**Computed mean nearest-neighbour distance and surface energy for films with (110) faces**

We calculated the mean nearest-neighbour distance and surface energy of 13 films with (110) faces with PET-OMAD-S, using UPET 0.3.1, and collected the results in the table.

```json
[
  {"crystal": "BaCl2(110)", "crystal structure": "fluorite", "film": "10.3 Å", "mean nearest-neighbour distance (Å)": 3.042, "surface energy (J/m²)": 0.3},
  {"crystal": "AlAs(110)", "crystal structure": "zinc blende", "film": "18.1 Å", "mean nearest-neighbour distance (Å)": 2.446, "surface energy (J/m²)": 0.8},
  {"crystal": "TiTaRu2(110)", "crystal structure": "P4/mmm", "film": "8.8 Å", "mean nearest-neighbour distance (Å)": 2.611, "surface energy (J/m²)": 2.4},
  {"crystal": "AlGaRu2(110)", "crystal structure": "P4/mmm", "film": "6.3 Å", "mean nearest-neighbour distance (Å)": 2.543, "surface energy (J/m²)": 2.0},
  {"crystal": "MoB4(110)", "crystal structure": "Immm", "film": "10.1 Å", "mean nearest-neighbour distance (Å)": 1.843, "surface energy (J/m²)": 2.3},
  {"crystal": "NbMo(110)", "crystal structure": "CsCl type", "film": "13.6 Å", "mean nearest-neighbour distance (Å)": 2.718, "surface energy (J/m²)": 2.7},
  {"crystal": "LuS(110)", "crystal structure": "rock salt", "film": "9.4 Å", "mean nearest-neighbour distance (Å)": 2.614, "surface energy (J/m²)": 0.7},
  {"crystal": "NaC(110)", "crystal structure": "I4_1/acd", "film": "11.9 Å", "mean nearest-neighbour distance (Å)": 1.904, "surface energy (J/m²)": 0.4},
  {"crystal": "Al2Cu(110)", "crystal structure": "antifluorite", "film": "10.1 Å", "mean nearest-neighbour distance (Å)": 2.469, "surface energy (J/m²)": 1.4},
  {"crystal": "HfTiO4(110)", "crystal structure": "Pmc2_1", "film": "7.1 Å", "mean nearest-neighbour distance (Å)": 1.860, "surface energy (J/m²)": 0.5},
  {"crystal": "Ti2TaBi(110)", "crystal structure": "P4/mmm", "film": "12.3 Å", "mean nearest-neighbour distance (Å)": 2.774, "surface energy (J/m²)": 1.3},
  {"crystal": "NaLaS2(110)", "crystal structure": "I4_1/amd", "film": "8.1 Å", "mean nearest-neighbour distance (Å)": 2.744, "surface energy (J/m²)": 0.6},
  {"crystal": "NbP(110)", "crystal structure": "I4_1md", "film": "14.2 Å", "mean nearest-neighbour distance (Å)": 2.482, "surface energy (J/m²)": 2.4}
]
```

There is no clear tendency between mean nearest-neighbour distance and surface energy among these crystals. TiTaRu2(110) and LuS(110) have nearly the same mean nearest-neighbour distance (2.611 Å and 2.614 Å), but their surface energy differs clearly: 2.4 J/m² against 0.7 J/m².